**Calculated degree of spin polarisation near the Fermi level and density of states near the Fermi level for crystals of three elements**

The following values of degree of spin polarisation near the Fermi level and density of states near the Fermi level were obtained by calculation for 10 crystals of three elements. All calculations used PBE as implemented in the unnamed code.

```
crystal,structure,degree of spin polarisation (%),DOS within 0.2 eV of the Fermi level (states/eV per atom)
MnNi2Pt,Pmm2,3,0.88
MnRh2Ge,Heusler,16,0.50
Nb4VN5,I4/mmm,17,0.55
Ta3Mn3Sb2,Pmm2,30,0.64
TaVSe5,I4mm,35,0.57
Mn3FeAs4,Pm,47,0.64
MnNiP,P-62m,55,0.64
MnGaCo2,Heusler,68,0.59
FeCoNi,P3m1,72,1.23
VBO3,R-3c,100,0.42
```

Within this set, the degree of spin polarisation near the Fermi level gives no clear indication of the density of states near the Fermi level. Averaged over the 3 crystals that contain nickel, the density of states near the Fermi level is 0.92 states/eV per atom, against 0.56 states/eV per atom for the remaining crystals. The highest density of states near the Fermi level in the table is that of FeCoNi, at 1.23 states/eV per atom, and the lowest is that of VBO3, at 0.42 states/eV per atom.